This table lists the band gap, lattice parameter a, density and electronic permittivity of 9 crystals of space group Pm-3m that contain chlorine, calculated with r2SCAN in the unnamed plane-wave code.

| crystal | band gap (eV) | a (Å) | density (g/cm³) | electronic relative permittivity |
|---|---|---|---|---|
| K4Br3Cl | 5.212 | 6.538 | 2.564 | 2.394 |
| Ag4BrCl3 | 1.249 | 5.611 | 5.808 | 4.692 |
| K4BrCl3 | 5.569 | 6.381 | 2.189 | 2.296 |
| Li4Br3Cl | 6.154 | 5.398 | 3.198 | 3.115 |
| Na3ClO | 2.742 | 4.466 | 2.245 | 2.654 |
| Li4BrCl3 | 6.847 | 5.215 | 2.506 | 2.921 |
| Ag4Br3Cl | 1.213 | 5.730 | 6.237 | 5.042 |
| Li4Cl3F | 6.628 | 4.920 | 2.134 | 2.636 |
| Li4ClF3 | 8.469 | 4.387 | 2.364 | 2.232 |

- The highest electronic permittivity in the table belongs to Ag4Br3Cl, at 5.042, and the lowest electronic permittivity belongs to Li4ClF3, at 2.232.
- Crystals with a higher electronic permittivity tend to have a higher density as well.
- Li4Cl3F and Li4ClF3 go against the trend. With 2.636 against 2.232, Li4Cl3F has the higher electronic permittivity, yet its density of 2.134 g/cm³ is lower than the 2.364 g/cm³ of Li4ClF3.
- Na3ClO breaks the pattern too when set against K4Br3Cl. Its electronic permittivity is higher (2.654 compared with 2.394), but the density of Na3ClO (2.245 g/cm³) is lower than that of K4Br3Cl (2.564 g/cm³).
- For the 6 crystals that contain bromine, the mean electronic permittivity comes to 3.410. The remaining crystals average 2.507.